## Results for crystals with the antifluorite structure, lattice parameter a and density

Below you'll find lattice parameter a and density of 6 crystals with the antifluorite structure, as calculated with LDA in VASP 6.6.1. Unlike the other columns, the mean atomic mass follows from the formula alone.

| crystal | a (Å) | mean atomic mass (u) | density (g/cm³) |
|---|---|---|---|
| Be2C | 4.27 | 10.01 | 2.56 |
| Mg2C | 5.35 | 20.21 | 2.64 |
| Ca2C | 6.13 | 30.72 | 2.66 |
| Li2Se | 5.85 | 30.95 | 3.09 |
| Sr2C | 6.53 | 62.42 | 4.47 |
| Ta2Ru | 6.06 | 154.32 | 13.80 |

In general, a higher mean atomic mass comes with a larger lattice parameter a in this table. Against the tendency, Li2Se and Ca2C stand the other way round in lattice parameter a: Li2Se has the higher mean atomic mass (30.95 u vs. 30.72 u), but a lattice parameter a of 5.85 Å, which is smaller than 6.13 Å. The largest lattice parameter a in the table belongs to Sr2C at 6.53 Å, and the smallest to Be2C at 4.27 Å. With only one element changing down its group, Be2C 4.27 Å, Mg2C 5.35 Å, Ca2C 6.13 Å, Sr2C 6.53 Å, the lattice parameter a rises each time.